Crystals of space group P-4m2 and their calculated density, formation energy and mean nearest-neighbour distance

We calculated the density, formation energy and mean nearest-neighbour distance of 7 crystals of space group P-4m2 using MACE-MPA-0+D3(BJ) as implemented in MACE, and the results are collected in the following table.

| crystal | density (g/cm³) | formation energy (eV/atom) | mean nearest-neighbour distance (Å) |
|---|---|---|---|
| Hf3TiO8 | 9.2 | −3.57 | 2.02 |
| LaNbO4 | 6.6 | −2.99 | 2.20 |
| Hf4SiGeSn2O16 | 7.4 | −2.83 | 1.87 |
| ZrSiO4 | 4.9 | −2.77 | 1.89 |
| Cd2TeSe | 5.6 | −0.45 | 2.71 |
| Al2Ga4Sb3P3 | 4.6 | −0.23 | 2.45 |
| Ga2SbP | 5.0 | −0.21 | 2.45 |

In general, a higher formation energy goes along with a lower density in this set. Not all pairs follow the trend. For Hf4SiGeSn2O16, the formation energy is higher than for LaNbO4 (−2.83 eV/atom against −2.99 eV/atom), while the density of Hf4SiGeSn2O16 (7.4 g/cm³) is higher than that of LaNbO4 (6.6 g/cm³). Of all entries, Hf3TiO8 shows the highest density, 9.2 g/cm³, and Al2Ga4Sb3P3 the lowest, 4.6 g/cm³.